Computed Young's modulus, elastic constant C12 and maximum zone-centre phonon frequency without LO shift of selected crystals of two elements

This table collects calculated Young's modulus, elastic constant C12 and maximum zone-centre phonon frequency without LO shift for 8 crystals of two elements, obtained with PET-OMAD-S in UPET.

| crystal | Young's modulus (GPa) | C12 (GPa) | max. phonon at Γ, no LO shift (cm⁻¹) |
|---|---|---|---|
| SrS (rock salt) | 79.83 | 18.60 | 183 |
| YZn5 (P6/mmm) | 126.32 | 56.11 | 249 |
| Si9Ge (R3m) | 124.39 | 53.47 | 500 |
| ZnO (zinc blende) | 105.98 | 129.83 | 380 |
| TiIr3 (I4/mmm) | 450.97 | 231.31 | 242 |
| LaS (rock salt) | 80.30 | 52.24 | 228 |
| Ge2B13 (R-3m) | 218.04 | 142.80 | 956 |
| CaTl3 (Cu3Au type) | 41.29 | 29.66 | 143 |

The Young's modulus ranges from 41.29 GPa for CaTl3 to 450.97 GPa for TiIr3. Crystals with a higher Young's modulus mostly have a higher elastic constant C12 as well. The tendency does not hold for SrS and CaTl3. Although the Young's modulus of SrS is higher (79.83 GPa against 41.29 GPa), its elastic constant C12 is lower (18.60 GPa against 29.66 GPa).